Calculations with PBE in VASP 6.6.1 give the c-axis Drude plasma energy, density of states near the Fermi level and lattice parameter a listed below for 6 crystals of space group P-62m. The mean atomic masses are obtained from the formulas, not from the calculations.

| crystal | c-axis Drude plasma energy (eV) | DOS within 0.2 eV of the Fermi level (states/eV per atom) | mean atomic mass (u) | a (Å) |
|---|---|---|---|---|
| TaC | 3.2 | 0.636 | 96.48 | 5.3047 |
| Ta2MoN3 | 5.3 | 0.580 | 83.31 | 5.1974 |
| Ta2RuN3 | 5.0 | 0.429 | 84.17 | 5.1738 |
| TaAs | 2.4 | 0.384 | 127.94 | 6.5166 |
| Ta2NbN3 | 3.1 | 0.127 | 82.80 | 5.2326 |
| TaN | 3.2 | 0.098 | 97.48 | 5.2323 |

As a general tendency, the lattice parameter a is smaller where the c-axis Drude plasma energy is higher. An exception is found in TaC and Ta2NbN3: although the c-axis Drude plasma energy of TaC is higher (3.2 eV against 3.1 eV), its lattice parameter a is larger than that of Ta2NbN3 (5.3047 Å against 5.2326 Å). The highest c-axis Drude plasma energy in the table belongs to Ta2MoN3, at 5.3 eV, and the lowest to TaAs, at 2.4 eV.